We calculate the maximum atomic spin moment, density and mean nearest-neighbour distance of 10 crystals of space group R-3 with PBEsol, running VASP, and collect the results in this table.

```
crystal    max. spin moment of an atom (μB)  density (g/cm³)  mean nearest-neighbour distance (Å)
CaMnC2O6                               4.48              3.2                                 1.49
MnMoB2O6                               4.33              4.7                                 1.52
Fe2S3O12                               4.05              3.0                                 1.54
TiNiO3                                 1.49              5.2                                 1.90
Mn3TeO6                                4.43              5.4                                 1.99
La2MgMnO6                              2.64              6.6                                 2.01
CuSnO3                                 0.61              6.8                                 2.04
BaLa2FeO6                              1.76              6.3                                 2.07
Co6Ir                                  1.51             11.8                                 2.45
NdMo6Te8                               3.16              8.0                                 2.72
```

Crystals with a higher density mostly have a larger mean nearest-neighbour distance as well. CaMnC2O6 breaks the pattern relative to Fe2S3O12. Its density is higher (3.2 g/cm³ against 3.0 g/cm³), while its mean nearest-neighbour distance is smaller (1.49 Å against 1.54 Å). Fe2S3O12 shows the lowest density (3.0 g/cm³), while Co6Ir shows the highest (11.8 g/cm³). Whether all of these crystals can be made lies outside what these calculations show. Some are known only on paper.